# Calculated band gaps of crystals of four elements

The values in this table come from optB88-vdW calculations in SIESTA and cover the band gaps of 11 crystals of four elements. Before these calculations, we relax all crystal structures with PBEsol. The calculations do not produce the mean atomic mass. It comes directly from the chemical formula.

```
crystal     structure  band gap (eV)  mean atomic mass (u)
Al6InAs2N5       Imm2          0.000                 35.47
YAlGaN3          Imm2          1.567                 37.94
LaCN2Cl        P2_1/m          3.319                 42.88
ZrNbSn2O8       P-4m2          0.000                 45.80
ZrHf2Si3N8         P1          2.659                 46.04
La2CdSiO6      P4/mmm          0.000                 51.43
BaTi2PbO6        P4mm          1.808                 53.63
LiLa2TaO6      P2_1/c          3.918                 56.17
Ta2NbCN2         P3m1          0.000                 82.47
CsSnI2Cl         Pmmm          1.704                108.17
La2AuIrSi2       Imm2          0.000                120.53
```

ZrNbSn2O8 and ZrHf2Si3N8 have nearly the same mean atomic mass (45.80 u and 46.04 u) but clearly different values of the band gap (0.000 eV and 2.659 eV). Sorting by mean atomic mass leaves the band gap without a recognizable pattern.